# Crystals of space group P3m1 compared by mean nearest-neighbour distance and density

Given: the mean nearest-neighbour distance and density of 14 crystals of space group P3m1, as calculated with PBEsol in VASP. The mean atomic mass is not a calculated result. It follows from the formula.

| crystal | mean nearest-neighbour distance (Å) | mean atomic mass (u) | density (g/cm³) |
|---|---|---|---|
| In3AgAu2 | 2.842 | 141.04 | 11.32 |
| SiPb | 2.721 | 117.64 | 7.84 |
| MgHgO2 | 2.029 | 64.22 | 7.41 |
| SiSnPbC | 2.320 | 91.50 | 7.28 |
| CdHg2S3 | 2.539 | 101.63 | 6.67 |
| ZrVCN | 2.155 | 42.05 | 6.59 |
| Cd2SiGeN4 | 1.878 | 47.70 | 6.21 |
| Ga8AsN7 | 1.983 | 45.67 | 6.07 |
| GaSbN2 | 2.019 | 54.87 | 5.77 |
| Al2BSb3 | 2.474 | 71.68 | 4.67 |
| Si2Ge5C | 2.233 | 53.92 | 4.66 |
| SrAl2CdSb | 2.817 | 75.15 | 4.61 |
| Zn5Cd3S8 | 2.363 | 57.54 | 4.50 |
| Al5GaAs3N3 | 2.067 | 39.28 | 4.10 |

- Of these, In3AgAu2 has the largest mean nearest-neighbour distance (2.842 Å) and Cd2SiGeN4 the smallest mean nearest-neighbour distance (1.878 Å).
- Where the mean atomic mass is higher, the mean nearest-neighbour distance tends to be larger as well.
- MgHgO2 breaks this tendency: its mean atomic mass is higher than that of Si2Ge5C (64.22 u against 53.92 u), yet its mean nearest-neighbour distance is smaller (2.029 Å against 2.233 Å).